## Band gap and effective electron mass in crystals of three elements

GPAW calculations with r2SCAN provided the band gap and effective electron mass of the 12 crystals of three elements in the table. Before these calculations, the structures had been relaxed with PBEsol.

```
crystal           band gap (eV)  electron mass (mₑ)
Rb2NiF6 (Fm-3m)           2.587                3.40
CaWO4 (I4_1/amd)          4.780                1.16
LuScO3 (P3m1)             4.055                0.99
ZrGeO4 (I-4m2)            3.606                0.61
RbYTe2 (R-3m)             1.597                0.47
Mg3Te2Se (P-6m2)          0.951                0.39
Li8Te3S (Pm-3m)           2.831                0.34
Li2HgI4 (P-42m)           2.047                0.27
AlGaSe3 (Pmn2_1)          1.055                0.23
MgZnSe2 (P3m1)            2.275                0.16
GaIn2N3 (P-3m1)           0.912                0.11
AlGa2As3 (P3m1)           1.306                0.08
```

The table shows a tendency for the band gap to rise with the effective electron mass. Mg3Te2Se departs from this tendency: its effective electron mass is larger than that of MgZnSe2 (0.39 mₑ against 0.16 mₑ), yet its band gap is smaller (0.951 eV against 2.275 eV).

CaWO4 has the largest band gap in the table, 4.780 eV. The smallest value, 0.912 eV, belongs to GaIn2N3. Averaged over the 3 crystals that contain oxygen, the band gap is 4.147 eV. Over the other crystals it is 1.729 eV.